# Work function and density of states near the Fermi level across films with (110) faces

Here we have 7 films with (110) faces. For each one, the work function and density of states near the Fermi level were calculated with WC in GPAW. The structures were relaxed beforehand. That was done with r2SCAN.

```json
[
  {"crystal": "MnRhSb(110)", "crystal structure": "half-Heusler", "film": "4.2 Å", "work function (eV)": 4.3, "DOS within 0.2 eV of the Fermi level (states/eV per atom)": 0.704},
  {"crystal": "FeSi2(110)", "crystal structure": "fluorite", "film": "9.4 Å", "work function (eV)": 4.8, "DOS within 0.2 eV of the Fermi level (states/eV per atom)": 0.704},
  {"crystal": "LiPd2Ge(110)", "crystal structure": "Heusler", "film": "10.6 Å", "work function (eV)": 4.2, "DOS within 0.2 eV of the Fermi level (states/eV per atom)": 0.444},
  {"crystal": "Mo(110)", "crystal structure": "bcc", "film": "11.1 Å", "work function (eV)": 4.6, "DOS within 0.2 eV of the Fermi level (states/eV per atom)": 0.804},
  {"crystal": "Li2GaAu(110)", "crystal structure": "F-43m", "film": "8.7 Å", "work function (eV)": 3.9, "DOS within 0.2 eV of the Fermi level (states/eV per atom)": 0.271},
  {"crystal": "Ag5Au4(110)", "crystal structure": "I4/mmm", "film": "18.3 Å", "work function (eV)": 4.8, "DOS within 0.2 eV of the Fermi level (states/eV per atom)": 0.256},
  {"crystal": "ScAl2GaP4(110)", "crystal structure": "P4/mmm", "film": "10.3 Å", "work function (eV)": 4.7, "DOS within 0.2 eV of the Fermi level (states/eV per atom)": 0.317}
]
```

For these crystals, the density of states near the Fermi level and the work function show no clear link. In the table, Mo(110) has the highest density of states near the Fermi level. That value is 0.804 states/eV per atom. At the other end sits Ag5Au4(110), with 0.256 states/eV per atom.